### Crystals of four elements and their longitudinal speed of sound and bulk modulus

The following table holds calculated longitudinal speed of sound and bulk modulus for 18 crystals of four elements. UPET was used with PET-OMat-S for all of them.

```
crystal,structure,longitudinal speed of sound (km/s),bulk modulus (GPa)
TiNiW2Ge8,Pm,4.77,114.4
TiAlInP3,P3m1,5.42,69.8
Ni3PdSiGe,Pmma,5.43,172.9
LuScBiP,P2_1/m,3.55,70.5
Mn4FeRh7Si4,P-43m,5.75,209.5
LaAlAu3Si,P2/m,3.69,98.3
MnFeC2O6,R-3,6.69,100.6
CdHgTeS,P2,2.57,28.1
TiNb3Al4Ru8,R-3m,6.40,218.8
CsRb3Au7Sn2,R3m,2.43,33.2
Nb3AlCuMo3,Pmm2,5.47,174.7
ZrTiSi2Ge2,P2,6.26,116.0
ZnAg2GeTe4,I-4,3.25,40.0
ZnCd5Te4Se2,P3m1,3.26,38.1
LaZn2AlAs,P4/nmm,4.04,67.4
Ni2AuPtSi2,P3m1,4.21,138.3
Al3Ga3Bi2N4,Cm,4.85,89.8
Zr2Nb2MoC5,R-3m,7.98,259.5
```

Crystals with a higher bulk modulus mostly have a higher longitudinal speed of sound as well. An exception is Ni3PdSiGe. Its bulk modulus of 172.9 GPa is higher than the 100.6 GPa of MnFeC2O6. Its longitudinal speed of sound of 5.43 km/s is lower than the 6.69 km/s of MnFeC2O6. Compare LaAlAu3Si with TiAlInP3. The bulk modulus is 98.3 GPa for LaAlAu3Si and 69.8 GPa for TiAlInP3. LaAlAu3Si thus has the higher bulk modulus. Its longitudinal speed of sound is nevertheless lower, with 3.69 km/s versus 5.42 km/s. This is another exception. Zr2Nb2MoC5 has the highest longitudinal speed of sound, with 7.98 km/s. CsRb3Au7Sn2 has the lowest, with 2.43 km/s. Averaged over the 3 crystals that contain niobium, the longitudinal speed of sound is 6.62 km/s. Averaged over the others, it is 4.41 km/s.